Crystals that contain selenium and their band gap, density and mean nearest-neighbour distance

For 11 crystals that contain selenium, the band gap, density and mean nearest-neighbour distance were calculated with AM05, using VASP 6.6.1. The results are given in the following table.

| crystal | structure | band gap (eV) | density (g/cm³) | mean nearest-neighbour distance (Å) |
|---|---|---|---|---|
| YSe | rock salt | 0.0 | 6.042 | 2.847 |
| SeS3 | Im-3m | 0.0 | 4.093 | 2.609 |
| Cd2SeS | P4/mmm | 0.0 | 6.566 | 2.767 |
| TiSe2 | rutile | 0.0 | 5.185 | 2.470 |
| SrNbSeO2 | P4/mmm | 0.0 | 5.638 | 2.315 |
| NaBiSe2 | P4/mmm | 0.0 | 6.333 | 2.874 |
| InPbSe2 | P4/mmm | 0.0 | 7.400 | 2.994 |
| Sn2SeS | R-3m | 0.0 | 5.754 | 2.910 |
| Cd4Se3S | Pm-3m | 0.0 | 6.812 | 2.798 |
| GeSe | R3m | 0.3 | 5.708 | 2.655 |
| Zn5Se2S3 | I-4m2 | 1.7 | 4.680 | 2.366 |

Crystals with a larger mean nearest-neighbour distance generally also had a higher density. A comparison of SeS3 and SrNbSeO2 gave a contrary result: SeS3 had a larger mean nearest-neighbour distance (2.609 Å, against 2.315 Å for SrNbSeO2), but its density was lower (4.093 g/cm³, against 5.638 g/cm³). Another exception involved Sn2SeS and Cd2SeS. Although Sn2SeS had the larger mean nearest-neighbour distance, at 2.910 Å against 2.767 Å for Cd2SeS, its density of 5.754 g/cm³ was lower than the 6.566 g/cm³ found for Cd2SeS. Among these crystals, SrNbSeO2 had the smallest mean nearest-neighbour distance (2.315 Å) and InPbSe2 the largest (2.994 Å). AM05 commonly yields band gaps smaller than the measured ones.